# Crystals of space group Pmm2 that contain oxygen: minimum direct gap and lattice parameter c

The table lists the minimum direct gap and lattice parameter c of 8 crystals of space group Pmm2 that contain oxygen, calculated with TPSS in VASP. Mean atomic masses need no calculation of the kind above. They are read off the chemical formula.

```
crystal,minimum direct gap (eV),c (Å),mean atomic mass (u)
BaSrTiSnO6,3.1,4.0790,48.8
BaSrHfTiO6,2.6,4.1125,54.7
BaSn2PbO6,1.9,4.1401,67.8
BaSrZrTiO6,2.5,4.1501,46.0
ScNbPb2O6,2.4,4.2356,64.8
MgCdSnO3,1.1,5.0151,50.6
Sr2NbSbO6,1.3,5.0554,48.6
Sr2NbBiO6,2.2,5.4230,57.3
```

Crystals with a larger lattice parameter c mostly have a smaller minimum direct gap. ScNbPb2O6 and BaSn2PbO6 go against this tendency. ScNbPb2O6 has the larger lattice parameter c (4.2356 Å against 4.1401 Å), yet its minimum direct gap is larger: 2.4 eV against 1.9 eV. The minimum direct gap ranges from 1.1 eV for MgCdSnO3 to 3.1 eV for BaSrTiSnO6. Averaged over the 3 crystals that contain titanium, the minimum direct gap is 2.7 eV. For the rest it is 1.8 eV.